Each row gives the calculated bulk modulus, elastic constant C11 and basal-plane product of resistivity and mean free path of one of 7 crystals of space group P3m1 (PBE+D3(BJ), VASP).

\begin{tabular}{lrrr}
\hline
crystal & bulk modulus (GPa) & C11 (GPa) & basal-plane product of resistivity and mean free path (×10⁻¹⁶ Ω m²) \\
\hline
PtTeSe & 76 & 176.7 & 18.672 \\
NbWSe2S2 & 58 & 192.3 & 20.559 \\
ReMoTe2S2 & 58 & 157.0 & 20.984 \\
TiPtSe3S & 50 & 134.8 & 32.383 \\
Hf2TeSeS2 & 35 & 108.8 & 30.740 \\
Sn2TeSeS2 & 35 & 82.9 & 28.840 \\
ZrTeSe & 33 & 82.5 & 34.990 \\
\hline
\end{tabular}

ZrTeSe has the largest basal-plane product of resistivity and mean free path in the table, 34.990 ×10⁻¹⁶ Ω m², and PtTeSe the smallest, 18.672 ×10⁻¹⁶ Ω m². In most pairs of crystals, the one with the higher bulk modulus has the smaller basal-plane product of resistivity and mean free path. Compare TiPtSe3S and Sn2TeSeS2: the bulk modulus is 50 GPa against 35 GPa, so higher for TiPtSe3S, but the basal-plane product of resistivity and mean free path of TiPtSe3S, 32.383 ×10⁻¹⁶ Ω m², is larger than the 28.840 ×10⁻¹⁶ Ω m² of Sn2TeSeS2.